Point defects in crystals that contain sulfur: distance to the site's neighbours and change in volume per atom

We run VASP with PBEsol on 14 point defects in crystals that contain sulfur and report their calculated distance to the site's neighbours and change in volume per atom in the table.

```
crystal    crystal structure                      defect  mean distance to neighbours (Å)  change in volume (%)
BaS                rock salt                      25% La                           3.0867                  -7.3
Sc2SO2              P6_3/mmc                      25% Ti                           2.0623                  -2.6
PbS                rock salt  Li-doped, cell of 32 atoms                           2.8508                  -2.4
Cd2SeS                  P3m1                    5.56% Ag                           2.5599                  -0.6
ReTeS                  F-43m   V-doped, cell of 24 atoms                           2.2618                  -0.6
ZnS                   P6_3mc   P-doped, cell of 32 atoms                           2.3042                   0.0
TlBS3                 P2_1/c                      25% Si                           3.1055                   0.5
CuAgS                   Pnma                     12.5% P                           2.3297                   0.5
Zn4HgS5                  R3m  As-doped, cell of 30 atoms                           2.4823                   0.7
CdHg2S3                 P3m1  In-doped, cell of 24 atoms                           2.5069                   1.0
PbSnS2                  Pmmm  Sb-doped, cell of 24 atoms                           3.0062                   1.7
ZnHgSeS                 P3m1  Cl-doped, cell of 36 atoms                           2.7751                   1.9
Ti6SeS5                P-6m2                       5% Te                           2.6505                   2.0
TaInSe2S2             P2_1/c                      25% As                           2.5711                   2.0
```

In this table, the distance to the site's neighbours and the change in volume per atom show no clear relation. Compare BaS with 25% La and TlBS3 with 25% Si: the distance to the site's neighbours is almost equal (3.0867 Å, 3.1055 Å), whereas the change in volume per atom differs clearly (-7.3 %, 0.5 %). TlBS3 with 25% Si shows the largest distance to the site's neighbours in the table (3.1055 Å), while Sc2SO2 with 25% Ti shows the smallest (2.0623 Å).